### Computed minimum direct gaps of crystals of space group P-3m1

For 9 crystals of space group P-3m1 the minimum direct gaps were computed with LDA (VWN), using FLEUR, and the results are listed below. Before these calculations, the structures had been relaxed with a different method, r2SCAN+D3(BJ). Unlike the other columns, the mean atomic mass does not depend on the calculations. It is given by the formula.

| crystal | minimum direct gap (eV) | mean atomic mass (u) |
|---|---|---|
| SiH | 2.072 | 15 |
| Al2SeS | 2.227 | 41 |
| BeSe | 4.085 | 44 |
| ZrSn2S6 | 1.436 | 58 |
| Ga2SeS | 1.089 | 63 |
| ZrHf2S6 | 1.419 | 71 |
| Sn2Se3S | 0.852 | 84 |
| In2SeS | 0.400 | 85 |
| CuI | 1.467 | 95 |

In most cases, a crystal whose minimum direct gap is larger has a mean atomic mass that is lower. CuI goes against this. Its minimum direct gap is larger than that of Ga2SeS (1.467 eV against 1.089 eV), yet its mean atomic mass is higher (95 u against 63 u). Looking at the minimum direct gap, the range runs from 0.400 eV for In2SeS up to 4.085 eV for BeSe.